Calculated defect formation energy, gap between filled and empty levels, maximum shift of a host atom and outward shift of the neighbours for point defects in crystals that contain tungsten

Each row of the table is one of 16 point defects in crystals that contain tungsten, and the columns give the defect formation energy, gap between filled and empty levels, maximum shift of a host atom and outward shift of the neighbours. All values come from calculations with r2SCAN+rVV10, run in the unnamed code.

```
crystal     crystal structure                                                           defect  defect formation energy (eV)  gap between filled and empty levels (eV)  max. shift of a host atom (Å)  mean outward shift of neighbours (Å)
WMoTe3S                  P3m1                                S-on-W antisite, cell of 24 atoms                          4.23                                      0.00                           0.25                                   0.1
WO3                    P6/mmm                        O vacancy (site 2 of 2), cell of 23 atoms                          1.46                                      0.00                           0.10                                   0.1
WMo3Te6Se2               P3m1                       Mo vacancy (site 1 of 3), cell of 35 atoms                          3.95                                      0.00                           0.26                                   0.0
W3MoTe4Se4                 Pm  Mo-on-W antisite (next to 2 Se, 4 Te and 2 W), cell of 24 atoms                         −0.51                                      0.00                           0.02                                   0.0
WMoTe2Se2                P3m1                 Mo-on-W antisite (site 1 of 2), cell of 36 atoms                         −0.58                                      0.56                           0.01                                   0.0
WMo3Te7Se                P3m1                 W-on-Mo antisite (site 3 of 3), cell of 36 atoms                          0.54                                      0.48                           0.01                                   0.0
WMo3Te5S3                  Cm                       Mo vacancy (site 1 of 3), cell of 23 atoms                          3.95                                      0.10                           0.45                                   0.0
WMoSe2S2                 P3m1                       Se vacancy (site 1 of 4), cell of 35 atoms                          2.92                                      0.33                           0.05                                   0.0
W4Te7Se                    Cm                Se-on-Te antisite (site 3 of 7), cell of 24 atoms                         −0.62                                      0.86                           0.06                                  −0.1
W4Se7S                     Pm                       Se vacancy (site 3 of 7), cell of 23 atoms                          3.23                                      0.50                           0.09                                  −0.1
W2Mo2TeSe7                 Cm                Mo-on-Se antisite (site 1 of 7), cell of 24 atoms                          5.09                                      0.16                           0.18                                  −0.1
W2Se3S                   P3m1                       Se vacancy (site 2 of 3), cell of 23 atoms                          3.13                                      0.69                           0.09                                  −0.1
WMo2Te4Se2              P-6m2                                     Mo vacancy, cell of 35 atoms                          3.25                                      0.00                           0.25                                  −0.1
WMo3Te7S                   Cm                       Te vacancy (site 1 of 7), cell of 23 atoms                          2.84                                      0.26                           0.16                                  −0.1
WTeS                    P-6m2                       W vacancy (next to 6 Te), cell of 35 atoms                          2.44                                      0.00                           0.12                                  −0.1
WSe2                 P6_3/mmc                               W-on-Se antisite, cell of 24 atoms                          5.36                                      0.00                           0.16                                  −0.2
```

In most cases, a crystal whose maximum shift of a host atom is larger also has a defect formation energy that is higher, although there are exceptions. The Mo vacancy in WMo3Te6Se2 and the W-on-Se antisite in WSe2 go against this tendency. The maximum shift of a host atom of the Mo vacancy in WMo3Te6Se2 (0.26 Å) is larger than that of the W-on-Se antisite in WSe2 (0.16 Å), yet its defect formation energy (3.95 eV) is lower than the defect formation energy of the W-on-Se antisite in WSe2 (5.36 eV).

The O vacancy in WO3 and the Se vacancy in WMoSe2S2 also go against the tendency. Of the two, the O vacancy in WO3 has the larger maximum shift of a host atom (0.10 Å versus 0.05 Å), and still its defect formation energy is lower, with 1.46 eV for the O vacancy in WO3 against 2.92 eV for the Se vacancy in WMoSe2S2. Of all crystals in the table, the W-on-Se antisite in WSe2 has the highest defect formation energy (5.36 eV) and the Se-on-Te antisite in W4Te7Se the lowest (−0.62 eV). For all defects, the charge is zero and the energy is based on exchanging atoms with the pure elements.